C-axis Drude plasma energy, product of resistivity and mean free path and density of crystals of space group P4/mmm

This table summarizes calculated values of c-axis Drude plasma energy, product of resistivity and mean free path and density for 11 crystals of space group P4/mmm. Each value comes from PBEsol, as implemented in VASP.

```
crystal   c-axis Drude plasma energy (eV)  resistivity × mean free path (×10⁻¹⁶ Ω m²)  density (g/cm³)
Lu2Y2O                               3.44                                        12.9              8.1
Zn3Ni                                7.64                                         8.3              8.3
Ti2Ru3Mo                             3.73                                        10.2              9.6
TiAl3Ni2                             3.77                                        11.8              5.2
Al3Rh2Ru                             4.58                                        15.4              8.2
Ti3Ru2Mo                             4.87                                         9.1              8.4
NbCo2Ru                              5.86                                         6.4             10.4
Al2PtRh                              4.35                                         9.8             10.6
TaW                                  6.06                                         7.1             17.9
InBi                                 6.78                                         9.4              9.4
AgRh                                 5.38                                         6.0             11.6
```

In most cases, a crystal with a larger product of resistivity and mean free path than another has a lower density. An example of an exception is provided by Ti2Ru3Mo and Zn3Ni. The product of resistivity and mean free path is larger for Ti2Ru3Mo (10.2 ×10⁻¹⁶ Ω m²) than for Zn3Ni (8.3 ×10⁻¹⁶ Ω m²), but the density is higher for Ti2Ru3Mo, at 9.6 g/cm³ against 8.3 g/cm³. Averaged over the 3 crystals that contain aluminium, the product of resistivity and mean free path is 12.3 ×10⁻¹⁶ Ω m², while the remaining crystals average 8.7 ×10⁻¹⁶ Ω m².